Consider the following 12 crystals that contain carbon. Their Young's modulus, longitudinal speed of sound, elastic constant C12 and elastic constant C13 were calculated using VASP 6.6.1 at the PBEsol level, and the results are given in the table.

| crystal | Young's modulus (GPa) | longitudinal speed of sound (km/s) | C12 (GPa) | C13 (GPa) |
|---|---|---|---|---|
| BaMgC2O6 (R-3m) | 91.5 | 5.703 | 66 | 42.8 |
| Nb2VCN2 (P-6m2) | 486.5 | 8.743 | 208 | 130.1 |
| Zr2Hf2CN3 (P-3m1) | 405.3 | 6.786 | 156 | 119.3 |
| CaCS3 (R-3c) | 32.4 | 4.976 | 38 | 33.2 |
| Zr2GaC (P6_3/mmc) | 227.4 | 6.293 | 77 | 73.5 |
| VInC2 (R3m) | 126.9 | 6.034 | 129 | 91.0 |
| HfTaAlC (P-6m2) | 294.6 | 5.546 | 96 | 109.6 |
| Si2C (I-4m2) | 187.0 | 9.270 | 107 | 125.0 |
| SiCO4 (I4_1md) | 179.2 | 8.962 | 59 | 128.4 |
| ZrHf2C2N (I4mm) | 476.6 | 6.882 | 159 | 107.9 |
| W3Mo2C5 (P-6m2) | 689.6 | 7.720 | 227 | 183.1 |
| Sc3C2Cl (P-3m1) | 179.3 | 7.494 | 68 | 43.9 |

The highest elastic constant C12 in the table belongs to W3Mo2C5, at 227 GPa, and the lowest to CaCS3, at 38 GPa. Crystals with a higher elastic constant C12 tend, on the whole, to have a higher Young's modulus as well. This does not hold for every pair. Although the elastic constant C12 of VInC2 (129 GPa) is higher than that of Zr2GaC (77 GPa), the Young's modulus of VInC2 is lower: 126.9 GPa against 227.4 GPa. Of the crystals listed, 3 contain nitrogen. Their mean elastic constant C12 is 174 GPa, against 96 GPa for the others.